# Crystals that contain barium: computed volume per atom and Debye temperature

Using LAMMPS 22 Jul 2025 at the rigid-ion Morse level, we obtain the volume per atom and Debye temperature of 15 crystals that contain barium, listed in the table. Unlike the other columns, the mean atomic mass results from the formula alone.

| crystal | structure | mean atomic mass (u) | volume per atom (Å³) | elastic Debye temperature (K) |
|---|---|---|---|---|
| BaCaZr2O6 | Amm2 | 45.6 | 14.4 | 572.8 |
| BaSnO3 | cubic perovskite | 60.8 | 14.0 | 490.7 |
| BaSr2Ti3O9 | Cmmm | 40.0 | 12.3 | 592.9 |
| BaSrZrSnO6 | Pmm2 | 53.1 | 14.2 | 538.4 |
| Ba2SrCaTi4O12 | I4/mmm | 39.3 | 12.3 | 586.2 |
| Ba3Zr2SnO9 | Cmmm | 57.1 | 14.5 | 529.8 |
| Ba3Zr2O7 | I4/mmm | 58.9 | 16.1 | 435.6 |
| BaCaSn2O6 | Amm2 | 51.1 | 13.5 | 514.8 |
| BaSrZrSnO6 | P4_2/mmc | 53.1 | 14.2 | 540.3 |
| BaSrZr2O6 | Fm-3m | 50.3 | 14.6 | 573.6 |
| BaSr2Sn3O9 | P-3m1 | 54.2 | 13.7 | 517.2 |
| BaTiO3 | cubic perovskite | 46.6 | 12.8 | 539.7 |
| Ba4CaSn5O15 | P4/mmm | 56.9 | 13.8 | 501.9 |
| BaSrZr2O6 | Pmma | 50.3 | 14.5 | 571.6 |
| BaSr3Sn4O12 | Im-3m | 53.4 | 13.6 | 518.0 |

Crystals with a higher Debye temperature mostly have a lower mean atomic mass. A case that does not fit is the comparison of Ba3Zr2SnO9 (Debye temperature 529.8 K, mean atomic mass 57.1 u) with BaCaSn2O6 (Debye temperature 514.8 K, mean atomic mass 51.1 u), where the higher Debye temperature is accompanied by a higher mean atomic mass. For the 3 crystals that contain titanium, the mean Debye temperature is 572.9 K, compared with 525.4 K for the rest.